Calculated values, r2SCAN in the unnamed plane-wave code: minimum direct gap and lattice parameter c for 6 crystals of space group P-42m that contain tellurium, one row per crystal.

```
crystal,minimum direct gap (eV),c (Å)
TaCuAg2Te4,1.8,6.036
Al2CdTe4,2.0,6.393
ZnAl2Te4,2.0,6.099
CaAl2Te4,1.9,7.222
Al2HgTe4,1.2,6.389
LiTaCu2Te4,1.6,6.618
```

The lattice parameter c of CaAl2Te4, 7.222 Å, is the largest lattice parameter c here, while that of TaCuAg2Te4, 6.036 Å, is the smallest lattice parameter c. Sorting by the lattice parameter c does not bring the minimum direct gap into any recognisable order. Similar lattice parameter c, different minimum direct gap: Al2CdTe4 has 6.393 Å and 2.0 eV, Al2HgTe4 has 6.389 Å and 1.2 eV.